# Ionisation energy, surface energy, mean nearest-neighbour distance and electron affinity of films with (10-11) faces

The following table covers 10 films with (10-11) faces. Their ionisation energy, surface energy, mean nearest-neighbour distance and electron affinity are not measured values but results of PBE calculations that I carried out with VASP.

```
crystal          crystal structure   film  ionisation energy (eV)  surface energy (J/m²)  mean nearest-neighbour distance (Å)  electron affinity (eV)
MgAl2C2(10-11)               P-3m1  7.9 Å                     3.6                   1.45                                 2.08                     2.2
Al4C3(10-11)                  R-3m  5.8 Å                     4.3                   1.45                                 1.94                     2.6
Li2SnN2(10-11)               P-3m1  7.6 Å                     3.9                   0.72                                 2.12                     2.7
CaZn2Sb2(10-11)              P-3m1  6.9 Å                     4.3                   0.27                                 2.75                     3.7
CaZn2As2(10-11)              P-3m1  9.7 Å                     4.7                   0.69                                 2.58                     3.9
Al2S3(10-11)                  R-3c  7.5 Å                     6.8                   0.12                                 2.35                     4.2
Te(10-11)                   P3_121  9.5 Å                     4.5                   0.17                                 2.88                     4.4
In2O3(10-11)                  R-3c  4.6 Å                     5.9                   1.03                                 2.09                     4.8
Ga2O3(10-11)                  R-3c  8.4 Å                     7.3                   1.15                                 1.87                     5.6
ZnSnO3(10-11)                  R-3  8.8 Å                     6.8                   1.45                                 2.01                     5.6
```

A larger mean nearest-neighbour distance usually goes with a lower surface energy in this table. MgAl2C2(10-11) does not fit this tendency: its mean nearest-neighbour distance is larger than that of Ga2O3(10-11) (2.08 Å against 1.87 Å), yet its surface energy is higher (1.45 J/m² against 1.15 J/m²). CaZn2Sb2(10-11) and Al2S3(10-11) form another exception. In my results the mean nearest-neighbour distance of CaZn2Sb2(10-11) is 2.75 Å and that of Al2S3(10-11) is 2.35 Å, making it the larger mean nearest-neighbour distance of the two. The surface energy of CaZn2Sb2(10-11), however, is 0.27 J/m², which is higher than the 0.12 J/m² found for Al2S3(10-11). MgAl2C2(10-11) and Li2SnN2(10-11) have nearly the same mean nearest-neighbour distance (2.08 Å and 2.12 Å), yet their surface energies differ clearly: 1.45 J/m² against 0.72 J/m².